Crystals of space group P3m1 that contain lead: mean nearest-neighbour distance and density of states near the Fermi level

The data set contains 18 crystals of space group P3m1 that contain lead. For each, the mean nearest-neighbour distance and density of states near the Fermi level were calculated with PBEsol, using GPAW.

\begin{tabular}{lrr}
\hline
crystal & mean nearest-neighbour distance (Å) & DOS within 0.2 eV of the Fermi level (states/eV per atom) \\
\hline
Ge2SnPb4C3 & 2.36 & 0.412 \\
Co2Ni2GePb & 2.38 & 0.927 \\
TaGe2Pb2C & 2.39 & 0.585 \\
Ge7Pb & 2.49 & 0.124 \\
Pb2PH & 2.53 & 0.258 \\
Ge5Sn2Pb & 2.54 & 0.115 \\
Si3Sn2Pb3 & 2.62 & 0.151 \\
SiSn2Pb & 2.67 & 0.172 \\
CoPb2TeSe2 & 2.71 & 0.394 \\
Ge3SnPb4 & 2.71 & 0.294 \\
HgPbTeS & 2.72 & 0.049 \\
SiPb & 2.72 & 0.384 \\
GeSn2Pb & 2.75 & 0.205 \\
GeSnPb2 & 2.75 & 0.603 \\
SiPbSb2 & 2.77 & 0.247 \\
CrPb2TeSe2 & 2.80 & 0.318 \\
SnPb & 3.05 & 0.452 \\
In3Pb5 & 3.34 & 0.557 \\
\hline
\end{tabular}

Within the table, the mean nearest-neighbour distance is largest for In3Pb5, at 3.34 Å, and smallest for Ge2SnPb4C3, at 2.36 Å. These data do not suggest a clear dependence of the mean nearest-neighbour distance on the density of states near the Fermi level.